## Table of effective electron mass and band gap for crystals that contain mercury

The effective electron mass and band gap listed here for 10 crystals that contain mercury are calculated values (PBE+D3, CP2K 2026.2). Relaxation of the structures had been done earlier, with PBEsol. Unlike the other columns, the mean atomic mass is fixed by the formula alone. With PBE+D3, calculated band gaps usually come out smaller than in experiment.

```json
[
  {"crystal": "ZnCdHgTe3 (P1)", "electron mass (mₑ)": 0.033, "band gap (eV)": 0.379, "mean atomic mass (u)": 126.86},
  {"crystal": "Zn2Cd3HgTe6 (P1)", "electron mass (mₑ)": 0.051, "band gap (eV)": 0.596, "mean atomic mass (u)": 119.51},
  {"crystal": "Cd4HgS5 (P6_3mc)", "electron mass (mₑ)": 0.093, "band gap (eV)": 0.674, "mean atomic mass (u)": 81.05},
  {"crystal": "Sr2Ga2HgO6 (R-3m)", "electron mass (mₑ)": 0.217, "band gap (eV)": 0.678, "mean atomic mass (u)": 55.57},
  {"crystal": "Mg2ZnHg2Te5 (Cm)", "electron mass (mₑ)": 0.073, "band gap (eV)": 0.692, "mean atomic mass (u)": 115.32},
  {"crystal": "Ca2Ga2HgO6 (R-3m)", "electron mass (mₑ)": 0.226, "band gap (eV)": 0.705, "mean atomic mass (u)": 46.93},
  {"crystal": "Ba2Ga2HgO6 (R-3m)", "electron mass (mₑ)": 0.218, "band gap (eV)": 0.717, "mean atomic mass (u)": 64.61},
  {"crystal": "AlIn3Hg2Se8 (C2)", "electron mass (mₑ)": 0.101, "band gap (eV)": 0.789, "mean atomic mass (u)": 100.31},
  {"crystal": "Al3InHg2Se8 (C2)", "electron mass (mₑ)": 0.146, "band gap (eV)": 1.337, "mean atomic mass (u)": 87.77},
  {"crystal": "Ga2HgPb2O6 (R-3m)", "electron mass (mₑ)": 0.353, "band gap (eV)": 1.397, "mean atomic mass (u)": 77.31}
]
```

On the whole, the mean atomic mass is lower for crystals whose effective electron mass is larger. Not every pair fits. Although the effective electron mass of Ga2HgPb2O6 is larger than that of Sr2Ga2HgO6 (0.353 mₑ, 0.217 mₑ), its mean atomic mass, 77.31 u, is higher than the 55.57 u of Sr2Ga2HgO6.